**Calculated volume per atom and effective hole mass of crystals that contain yttrium**

For 19 crystals that contain yttrium, we calculated the volume per atom and effective hole mass using r2SCAN as implemented in VASP, and the results are collected here.

<table>
<tr><th>crystal</th><th>structure</th><th>volume per atom (Å³)</th><th>hole mass (mₑ)</th></tr>
<tr><td>Y4Hf3SnO14</td><td>R-3m</td><td>12.9</td><td>1.12</td></tr>
<tr><td>YSc5N6</td><td>P2/m</td><td>12.0</td><td>0.35</td></tr>
<tr><td>Y2ScAlN4</td><td>I4/mmm</td><td>12.6</td><td>0.38</td></tr>
<tr><td>Y2Sc4Al3InN10</td><td>C2/m</td><td>11.3</td><td>0.56</td></tr>
<tr><td>Na3SrYSe4</td><td>P-43m</td><td>32.3</td><td>1.27</td></tr>
<tr><td>YSc4N5</td><td>Immm</td><td>12.1</td><td>0.36</td></tr>
<tr><td>Y2H2C</td><td>I-4m2</td><td>21.7</td><td>0.47</td></tr>
<tr><td>Y3Al4N7</td><td>C2/m</td><td>11.4</td><td>0.62</td></tr>
<tr><td>YGe3H3O6</td><td>R3m</td><td>14.6</td><td>2.77</td></tr>
<tr><td>Y2ScInN4</td><td>P4mm</td><td>13.5</td><td>0.40</td></tr>
<tr><td>YSc2N3</td><td>P2/m</td><td>12.6</td><td>0.35</td></tr>
<tr><td>Y2Sc4AlIn3N10</td><td>C2</td><td>12.2</td><td>0.61</td></tr>
<tr><td>YSc4AlIn2N8</td><td>C2/m</td><td>11.8</td><td>0.52</td></tr>
<tr><td>Y6ScInN8</td><td>C2/m</td><td>14.0</td><td>0.55</td></tr>
<tr><td>YSc2AlN4</td><td>I4/mmm</td><td>11.6</td><td>0.39</td></tr>
<tr><td>LuYNi2Sb2</td><td>P-4m2</td><td>20.7</td><td>0.21</td></tr>
<tr><td>LiYO2</td><td>P6_3/mmc</td><td>15.0</td><td>1.39</td></tr>
<tr><td>Y2Mg3P4</td><td>P-43m</td><td>26.8</td><td>0.59</td></tr>
<tr><td>YNbSi2O8</td><td>I-4m2</td><td>11.1</td><td>2.49</td></tr>
</table>

No clear trend links the volume per atom to the effective hole mass within this table. For the 11 crystals that contain nitrogen, the volume per atom averages 12.3 Å³. The other crystals average 19.4 Å³. The volume per atom is largest for Na3SrYSe4 (32.3 Å³) and smallest for YNbSi2O8 (11.1 Å³).